## Point defects in crystals that contain molybdenum compared by maximum shift of a host atom, outward shift of the neighbours and gap between filled and empty levels

Here are 8 point defects in crystals that contain molybdenum, each with its maximum shift of a host atom, outward shift of the neighbours and gap between filled and empty levels. None of these numbers is measured. They come from rev-vdW-DF2 calculations that I ran in VASP 6.6.1.

| crystal | crystal structure | defect | max. shift of a host atom (Å) | mean outward shift of neighbours (Å) | gap between filled and empty levels (eV) |
|---|---|---|---|---|---|
| W3MoSe5S3 | P3m1 | S vacancy (site 3 of 3), cell of 35 atoms | 0.051 | -0.02 | 0.04 |
| Mo4Te7S | P3m1 | Mo vacancy (site 4 of 4), cell of 35 atoms | 0.205 | 0.06 | 0.00 |
| WMoTe3Se | P3m1 | Mo-on-W antisite, cell of 24 atoms | 0.009 | 0.00 | 0.64 |
| Mo4Te6SeS | P3m1 | S-on-Te antisite (site 4 of 6), cell of 36 atoms | 0.103 | -0.10 | 0.00 |
| Mo2Te2SeS | P3m1 | S-on-Mo antisite (next to 3 S and 3 Te), cell of 24 atoms | 0.128 | 0.10 | 0.00 |
| Mo4Te4Se3S | Pm | Se vacancy (site 1 of 3), cell of 23 atoms | 0.065 | -0.05 | 0.03 |
| WMoSe3S | P3m1 | Se vacancy (site 1 of 3), cell of 23 atoms | 0.062 | -0.05 | 0.28 |
| MoTeSe | P3m1 | Se vacancy (site 1 of 4), cell of 35 atoms | 0.324 | 0.21 | 0.00 |

The 3 crystals that contain tungsten average 0.32 eV in gap between filled and empty levels. The remaining ones average 0.01 eV. Crystals with a larger gap between filled and empty levels mostly turn out to have a smaller maximum shift of a host atom. The tendency does not hold for the Se vacancy in WMoSe3S compared with the S vacancy in W3MoSe5S3. Although the gap between filled and empty levels of the Se vacancy in WMoSe3S is larger (0.28 eV against 0.04 eV), its maximum shift of a host atom, 0.062 Å, is larger than the 0.051 Å of the S vacancy in W3MoSe5S3.